# Outward shift of the neighbours and maximum shift of a host atom across a set of point defects in crystals that contain nickel

I ran MACE-MPA-0 calculations in MACE 0.3.16 for 10 point defects in crystals that contain nickel, and the table gives the resulting outward shift of the neighbours and maximum shift of a host atom.

| crystal | crystal structure | defect | mean outward shift of neighbours (Å) | max. shift of a host atom (Å) |
|---|---|---|---|---|
| CoNiPt | P3m1 | Ni-on-Co antisite, cell of 27 atoms | 0.014 | 0.026 |
| TiAlNi2 | Heusler | Al-on-Ni antisite, cell of 32 atoms | 0.078 | 0.084 |
| Al3NiAg2 | P4/mmm | Al-on-Ni antisite, cell of 24 atoms | 0.109 | 0.113 |
| GaNi6Sn | P-6m2 | Ni vacancy (site 2 of 2), cell of 23 atoms | −0.020 | 0.116 |
| NiAgO2 | R-3m | O vacancy, cell of 27 atoms | 0.064 | 0.125 |
| TaNiSi | half-Heusler | Si-on-Ni antisite, cell of 24 atoms | 0.075 | 0.128 |
| NiO2 | – | Ni vacancy, sheet, cell of 35 atoms | 0.132 | 0.138 |
| LuNi2Si2 | I4/mmm | Lu-on-Ni antisite, −1% biaxial strain in the (001) plane, cell of 25 atoms | 0.257 | 0.268 |
| MnNi6Se8 | Fm-3m | Se vacancy (5-fold site), cell of 29 atoms | 0.291 | 0.679 |
| NiSi3P4 | Fmm2 | P-on-Ni antisite, +0.75% biaxial strain in the (110) plane, cell of 32 atoms | 0.169 | 0.816 |

The smallest outward shift of the neighbours belonged to the Ni vacancy in GaNi6Sn (−0.020 Å) and the largest outward shift of the neighbours to the Se vacancy in MnNi6Se8 (0.291 Å). There was a general tendency for a larger outward shift of the neighbours to go with a larger maximum shift of a host atom. This did not hold for the Al-on-Ni antisite in TiAlNi2 compared with the Ni vacancy in GaNi6Sn. With a larger outward shift of the neighbours of 0.078 Å against −0.020 Å, the Al-on-Ni antisite in TiAlNi2 still had a smaller maximum shift of a host atom, 0.084 Å against 0.116 Å.